**Calculated minimum direct gap and ionisation energy of films that contain selenium**

The table below lists the minimum direct gap and ionisation energy of 8 films that contain selenium, as calculated with revPBE in SIESTA 5.4.2. The structural parameters on which these values rest were obtained in an earlier relaxation with PBEsol.

| crystal | crystal structure | film | minimum direct gap (eV) | ionisation energy (eV) |
|---|---|---|---|---|
| Si5Se2O8(10-10) | – | 7 Å, Se at the surface | 1.3 | 5.9 |
| Cd3TeSeS(11-20) | P3m1 | 4.3 Å | 2.4 | 5.6 |
| HgCdSe2(11-20) | P3m1 | 8.7 Å | 1.4 | 5.6 |
| ZnHgTeSe(11-20) | R3m | 6.5 Å | 1.4 | 5.2 |
| Pb4TeSe3(100) | C2/m | 21.4 Å | 0.7 | 4.9 |
| Tl3AsSe3(11-20) | R3m | 9.7 Å | 1.2 | 4.4 |
| Pb5Te3Se2(010) | C2/m | 12.6 Å | 1.0 | 4.3 |
| Mg6Te5Se(10-10) | P-3m1 | 7.1 Å | 1.1 | 3.9 |

The ionisation energy and the minimum direct gap tend to increase together: where the ionisation energy is higher, the minimum direct gap is mostly larger too. One departure from this pattern concerns Pb4TeSe3(100) and Mg6Te5Se(10-10). The ionisation energy of Pb4TeSe3(100) is higher (4.9 eV against 3.9 eV), while its minimum direct gap is smaller (0.7 eV against 1.1 eV).